# Minimum optical phonon frequency and density of states near the Fermi level across crystals that contain lead

The table below lists the minimum optical phonon frequency and density of states near the Fermi level of 13 crystals that contain lead, calculated with PBEsol in VASP.

```
crystal	structure	min. optical phonon at Γ (cm⁻¹)	DOS within 0.2 eV of the Fermi level (states/eV per atom)
VPbNO2	P4/mmm	-484	0.306
Ge2PbC3	P3m1	79	0.177
ZnPb2TeSe2	I4/mmm	-64	0.107
Fe2PtPb	F-43m	129	0.598
HgPb	WC type	24	0.402
Si9Pb	Imm2	51	0.070
Pb4Bi2O	I4/mmm	-104	0.244
Sc3AlPb	Pm-3m	25	0.458
FePbO2	P4/mmm	-256	0.524
CaPb2Bi2	P-3m1	26	0.432
HgPbS2	P4/mmm	31	0.227
HgPbTeS	R3m	53	0.247
Li2AgPb	F-43m	110	0.265
```

Sorting the crystals by density of states near the Fermi level does not bring any clear order into the minimum optical phonon frequency. Splitting the table helps here: 3 crystals contain oxygen, with a mean minimum optical phonon frequency of -281 cm⁻¹, against 46 cm⁻¹ for the others. Imaginary phonon frequencies are shown in the table as negative numbers. Such a frequency means this form of the structure is not stable. Keep in mind that these calculations say nothing about whether each crystal can be made. Some are known only from calculations.